# Basal-plane Drude plasma energy, longitudinal speed of sound and volume per atom of crystals of space group P6/mmm

Using PBE in VASP, we calculated the basal-plane Drude plasma energy, longitudinal speed of sound and volume per atom of 8 crystals of space group P6/mmm, and the results are listed below.

```json
[
  {"crystal": "HgBi2", "basal-plane Drude plasma energy (eV)": 6.77, "longitudinal speed of sound (km/s)": 2.3, "volume per atom (Å³)": 30.88},
  {"crystal": "TlBi2", "basal-plane Drude plasma energy (eV)": 6.72, "longitudinal speed of sound (km/s)": 2.3, "volume per atom (Å³)": 32.75},
  {"crystal": "Ti", "basal-plane Drude plasma energy (eV)": 2.94, "longitudinal speed of sound (km/s)": 6.5, "volume per atom (Å³)": 17.06},
  {"crystal": "TaB2", "basal-plane Drude plasma energy (eV)": 8.90, "longitudinal speed of sound (km/s)": 6.9, "volume per atom (Å³)": 9.24},
  {"crystal": "HfB2", "basal-plane Drude plasma energy (eV)": 4.78, "longitudinal speed of sound (km/s)": 7.2, "volume per atom (Å³)": 9.94},
  {"crystal": "ZrB2", "basal-plane Drude plasma energy (eV)": 4.45, "longitudinal speed of sound (km/s)": 9.5, "volume per atom (Å³)": 10.29},
  {"crystal": "MgB2", "basal-plane Drude plasma energy (eV)": 7.17, "longitudinal speed of sound (km/s)": 10.8, "volume per atom (Å³)": 9.60},
  {"crystal": "VB2", "basal-plane Drude plasma energy (eV)": 5.70, "longitudinal speed of sound (km/s)": 10.9, "volume per atom (Å³)": 7.85}
]
```

In most cases, the crystals with a larger volume per atom show a lower longitudinal speed of sound. Exceptions exist. Take ZrB2: its volume per atom, 10.29 Å³, is larger than that of TaB2, 9.24 Å³. Yet its longitudinal speed of sound, 9.5 km/s, is higher than that of TaB2, 6.9 km/s. A mean longitudinal speed of sound of 9.1 km/s applies to the 5 crystals that contain boron, against 3.7 km/s for all other entries.